This data set lists the minimum direct gap, formation energy and density of 8 crystals of four elements, all calculated with PBEsol in VASP.

| crystal | minimum direct gap (eV) | formation energy (eV/atom) | density (g/cm³) |
|---|---|---|---|
| KLi3H8N4 (I-4) | 2.35 | -0.531 | 1.24 |
| Al2GaInP4 (Pmm2) | 1.52 | -0.428 | 3.50 |
| Al2GaIn2P5 (C2) | 1.77 | -0.387 | 3.81 |
| Mg3Cd3TeS5 (P3m1) | 0.18 | -0.941 | 3.86 |
| Cs2ScAuCl6 (P-3m1) | 2.15 | -1.715 | 4.20 |
| ScZn2S3F (P-6m2) | 1.65 | -1.446 | 4.53 |
| BaHfBi2O6 (R32) | 0.60 | -2.021 | 8.34 |
| Yb2TiSnO6 (P4/mmm) | 2.47 | -2.851 | 8.56 |

Looking at the density and the formation energy side by side, one tends to fall as the other rises. Compare Al2GaIn2P5 with KLi3H8N4. Although Al2GaIn2P5 has the higher density (3.81 g/cm³, against 1.24 g/cm³ for KLi3H8N4), its formation energy of -0.387 eV/atom is higher than the -0.531 eV/atom of KLi3H8N4.